Listed here are 7 crystals of space group Imm2 that contain carbon with their formation energy and lattice parameter a. These are calculated values, obtained with r2SCAN+rVV10 in VASP 6.6.1, not measurements.

| crystal | formation energy (eV/atom) | a (Å) |
|---|---|---|
| SiSn8C | 0.3882 | 4.298 |
| SiGe8C | 0.2645 | 3.838 |
| Si4Ge2PbC3 | 0.2488 | 3.152 |
| Si4Ge2SnC3 | 0.2334 | 3.116 |
| SiC | 0.1706 | 3.065 |
| HfSi4Ge2C3 | 0.0808 | 3.141 |
| ZrSi4Ge2C3 | 0.0687 | 3.140 |

Broadly, the formation energy follows the lattice parameter a: a larger lattice parameter a mostly goes with a higher formation energy. Compare HfSi4Ge2C3 with Si4Ge2SnC3: the lattice parameter a of HfSi4Ge2C3 is larger (3.141 Å against 3.116 Å), while its formation energy is lower (0.0808 eV/atom against 0.2334 eV/atom). This runs against the tendency.

The calculations say nothing about whether each of these crystals can actually be made, and some of them exist only on paper.